# Computed formation energy and net spin moment per atom for a set of crystals that contain chromium

The table below collects the formation energy and net spin moment per atom of 12 crystals that contain chromium, all of which were calculated with PBE in GPAW.

```
crystal   structure  formation energy (eV/atom)  net moment per atom (μB)
Cr2PCl        P-4m2                     -0.0319                     1.999
CrSb      NiAs type                      0.0965                     1.397
CrAs      NiAs type                     -0.1732                     1.240
CrSi2      fluorite                      0.1800                     0.879
CrCuAsBr        R3m                     -0.0092                     0.750
CrInO3       Pna2_1                     -1.6928                     0.600
HfCrGa4        Pmmm                     -0.0580                     0.561
Ti2CrN3      I4/mmm                     -1.2744                     0.338
Cr2W2P3N       P3m1                     -0.2672                     0.259
Ta3Cr3C4       P3m1                     -0.2374                     0.204
CrReO4         Immm                     -1.7239                     0.006
ZnCr2O4    I4_1/amd                     -1.8629                     0.000
```

The net spin moment per atom and the formation energy broadly move together in this set, so that crystals with a larger net spin moment per atom mostly show a higher formation energy as well. Cr2PCl runs against this tendency: its net spin moment per atom of 1.999 μB is larger than that of CrSi2 (0.879 μB), yet its formation energy, -0.0319 eV/atom, is lower than the 0.1800 eV/atom found for CrSi2. Another case runs against the trend. Although the net spin moment per atom of CrInO3 is larger than that of Ta3Cr3C4 (0.600 μB versus 0.204 μB), the formation energy of CrInO3 is lower, at -1.6928 eV/atom compared with -0.2374 eV/atom.